**Results for crystals of space group Pmmm that contain aluminium: lattice parameter a and density**

Listed below are the lattice parameter a and density of 8 crystals of space group Pmmm that contain aluminium, as calculated with SevenNet-0 in SevenNet.

\begin{tabular}{lrr}
\hline
crystal & a (Å) & density (g/cm³) \\
\hline
AlCu3 & 2.696 & 7.24 \\
AlIn3Sb3As & 4.153 & 6.36 \\
AlRhMo & 2.837 & 7.12 \\
AlCuRh & 2.950 & 6.64 \\
TiTaAl2 & 2.919 & 7.13 \\
Ti2TaAl3 & 2.884 & 6.03 \\
AlCoRh & 2.864 & 6.48 \\
AlGaPt10P2 & 3.948 & 16.24 \\
\hline
\end{tabular}

If you sort the crystals by lattice parameter a, the density does not rise or fall in any clear pattern. The lattice parameter a is largest for AlIn3Sb3As (4.153 Å) and smallest for AlCu3 (2.696 Å).